## Volume per atom, minimum optical phonon frequency and formation energy of crystals of space group P4mm

The table below lists volume per atom, minimum optical phonon frequency and formation energy for 10 crystals of space group P4mm. All values are calculated, using SevenNet-l3i5+D3(BJ) in SevenNet 0.13.0.

```json
[
  {"crystal": "PbTiO3", "volume per atom (Å³)": 12.9, "min. optical phonon at Γ (cm⁻¹)": 85.83, "formation energy (eV/atom)": -2.3696},
  {"crystal": "AgSbO2", "volume per atom (Å³)": 14.1, "min. optical phonon at Γ (cm⁻¹)": 81.84, "formation energy (eV/atom)": -0.7224},
  {"crystal": "TiSnO3", "volume per atom (Å³)": 13.3, "min. optical phonon at Γ (cm⁻¹)": 63.67, "formation energy (eV/atom)": -2.3388},
  {"crystal": "Ba2SnPbF8", "volume per atom (Å³)": 17.8, "min. optical phonon at Γ (cm⁻¹)": 27.01, "formation energy (eV/atom)": -3.1724},
  {"crystal": "LuScI2O2", "volume per atom (Å³)": 21.4, "min. optical phonon at Γ (cm⁻¹)": 18.26, "formation energy (eV/atom)": -2.8323},
  {"crystal": "Sr2SnPbF8", "volume per atom (Å³)": 16.5, "min. optical phonon at Γ (cm⁻¹)": -43.95, "formation energy (eV/atom)": -3.1418},
  {"crystal": "Ca2SnPbF8", "volume per atom (Å³)": 15.5, "min. optical phonon at Γ (cm⁻¹)": -96.79, "formation energy (eV/atom)": -3.0607},
  {"crystal": "SrCaTiSnO6", "volume per atom (Å³)": 12.7, "min. optical phonon at Γ (cm⁻¹)": -124.72, "formation energy (eV/atom)": -2.7206},
  {"crystal": "ScAl2InN4", "volume per atom (Å³)": 10.3, "min. optical phonon at Γ (cm⁻¹)": -175.06, "formation energy (eV/atom)": -1.0359},
  {"crystal": "NaAgHI", "volume per atom (Å³)": 23.5, "min. optical phonon at Γ (cm⁻¹)": -732.08, "formation energy (eV/atom)": -0.0420}
]
```

There is no clear trend between volume per atom and formation energy in these crystals. The mean formation energy is −2.8869 eV/atom for the 5 crystals that contain tin. For all others it is −1.4004 eV/atom. About the phonon table: negative frequencies there are really imaginary frequencies. They show that this form of the structure is not stable. One caveat: some of these crystals exist only on paper. Whether all of them can be made is not shown by these calculations.